## Table of density and lattice parameter c for crystals of space group P6/mmm that contain silver

This table gives calculated values of the density and lattice parameter c for 7 crystals of space group P6/mmm that contain silver, obtained with PBE in SIESTA.

```
crystal,density (g/cm³),c (Å)
LaAl3Ag2,5.9,4.425
LaAg3Si2,7.1,4.140
AgSn2,7.6,3.103
In2Ag,7.7,3.058
BaAg5,8.1,4.618
AgBi2,10.0,3.234
AgPb2,10.3,3.216
```

The lattice parameter c is largest for BaAg5 (4.618 Å) and smallest for In2Ag (3.058 Å). In this set of crystals, lattice parameter c and density appear to be unrelated.